For 9 crystals of space group P2_1/m that contain germanium, the lattice parameter c, bulk modulus, minimum optical phonon frequency and lattice parameter b were calculated with SevenNet-0. The calculations were run in SevenNet 0.13.0, and the results are collected in the table below.

| crystal | c (Å) | bulk modulus (GPa) | min. optical phonon at Γ (cm⁻¹) | b (Å) |
|---|---|---|---|---|
| NiRuSiGe | 6.2794 | 167 | 83 | 3.17 |
| Ni4Si3Ge | 7.6836 | 156 | 80 | 3.42 |
| CoNiSiGe | 5.6836 | 144 | 98 | 3.34 |
| NiPd2IrGe2 | 7.4692 | 143 | 50 | 3.85 |
| NiPdSiGe | 6.1474 | 138 | 67 | 3.43 |
| Pd4Si3Ge | 8.6283 | 129 | 55 | 3.32 |
| PdPtSiGe | 6.1630 | 127 | 42 | 3.61 |
| Pt2SiGe | 6.0671 | 119 | −28 | 3.65 |
| Pd2SiGe | 6.3920 | 118 | 53 | 3.41 |

The table shows a tendency for the bulk modulus to grow as the minimum optical phonon frequency grows. Pd4Si3Ge and NiPd2IrGe2 run against this tendency. Pd4Si3Ge has the higher minimum optical phonon frequency (55 cm⁻¹ against 50 cm⁻¹), yet its bulk modulus is lower (129 GPa against 143 GPa). The bulk modulus ranges from 118 GPa for Pd2SiGe to 167 GPa for NiRuSiGe. The 5 crystals that contain nickel have a mean bulk modulus of 150 GPa. For the others, the mean is 123 GPa. A negative value in this table denotes an imaginary phonon frequency. An imaginary frequency indicates that the structure is not stable in this form.